For 10 crystals that contain indium, the densities of states near the Fermi level below were calculated with r2SCAN+rVV10 in VASP 6.6.1. Before these calculations, the crystal structures were relaxed with rev-vdW-DF2. The formula alone fixes the mean atomic mass, so it is not a result of the calculations.

| crystal | structure | DOS within 0.2 eV of the Fermi level (states/eV per atom) | mean atomic mass (u) |
|---|---|---|---|
| In4GeC2 | R3m | 0.28 | 79.4 |
| InCuSi | I4mm | 0.39 | 68.8 |
| InAuB2C2 | P-3m1 | 0.19 | 59.6 |
| In2SbF | P-6m2 | 0.42 | 92.6 |
| VInGeC | R3m | 0.28 | 62.6 |
| GaInO2 | R3m | 0.11 | 54.1 |
| In2PbTe2S2 | R3m | 0.57 | 108.0 |
| InB3N4 | P-6m2 | 0.08 | 25.4 |
| InB3P2N2 | P-6m2 | 0.07 | 29.7 |
| Al2InBN4 | P3m1 | 0.12 | 29.5 |

The density of states near the Fermi level ranges from 0.07 states/eV per atom for InB3P2N2 to 0.57 states/eV per atom for In2PbTe2S2. Where the density of states near the Fermi level is higher, the mean atomic mass tends to be higher as well. InCuSi breaks this tendency: its density of states near the Fermi level is higher than that of In4GeC2 (0.39 states/eV per atom against 0.28 states/eV per atom), yet its mean atomic mass is lower (68.8 u against 79.4 u).